Crystals of space group P-3m1: densities of states near the Fermi level

The table lists densities of states near the Fermi level for 9 crystals of space group P-3m1, calculated with WC in Elk. All structures used here come from a prior relaxation with PBE. Unlike the other columns, the mean atomic mass comes from the formula and was not calculated.

| crystal | mean atomic mass (u) | DOS within 0.2 eV of the Fermi level (states/eV per atom) |
|---|---|---|
| YAl2Ge2 | 57.6 | 0.311 |
| Hf2Nb | 150.0 | 0.997 |
| WMoN2 | 77.0 | 0.448 |
| YCd2Ge2 | 91.8 | 0.362 |
| Cs2BaZrS4 | 77.8 | 1.027 |
| YGe2Pb2 | 129.7 | 0.348 |
| Cs2BaHfS4 | 88.7 | 0.838 |
| CoNiTe2 | 93.2 | 0.791 |
| Ti2Nb | 62.9 | 1.368 |

For these crystals, the mean atomic mass and the density of states near the Fermi level show no evident connection. Of the crystals in the table, 3 contain germanium. Their mean density of states near the Fermi level is 0.340 states/eV per atom, and that of the others is 0.911 states/eV per atom.